The table lists the density and volume per atom of 15 crystals of space group P6/mmm, calculated with PBE in VASP 6.6.1. The column for mean atomic mass is derived from the formula alone.

\begin{tabular}{lrrr}
\hline
crystal & density (g/cm³) & volume per atom (Å³) & mean atomic mass (u) \\
\hline
V2Br & 6.2 & 16.1 & 61 \\
ScBi2 & 8.8 & 29.2 & 154 \\
KNi2 & 3.8 & 22.9 & 52 \\
NbAl2 & 5.0 & 16.4 & 49 \\
BeSn2S3 & 3.6 & 26.3 & 57 \\
Sn2H3Br & 5.5 & 16.1 & 53 \\
W3C2 & 11.1 & 17.2 & 115 \\
K3H & 0.8 & 64.0 & 30 \\
Ta2Ga & 13.4 & 17.8 & 144 \\
Zn2GeN3 & 3.5 & 19.2 & 41 \\
Sn4Bi2O & 7.0 & 30.9 & 130 \\
CrB2 & 5.4 & 7.5 & 25 \\
SrC8 & 2.9 & 11.8 & 20 \\
NaPd & 5.7 & 19.0 & 65 \\
ScSi2 & 3.3 & 16.9 & 34 \\
\hline
\end{tabular}

The density is highest for Ta2Ga (13.4 g/cm³) and lowest for K3H (0.8 g/cm³). As a rule, a higher density goes with a higher mean atomic mass in this table. One exception: CrB2 has a higher density than BeSn2S3 (5.4 g/cm³ against 3.6 g/cm³), while its mean atomic mass is lower (25 u against 57 u). Since density is mean atomic mass over volume per atom, BeSn2S3 is less dense than CrB2 when its larger volume per atom (26.3 Å³ against 7.5 Å³) outweighs its heavier atoms, which is the case here.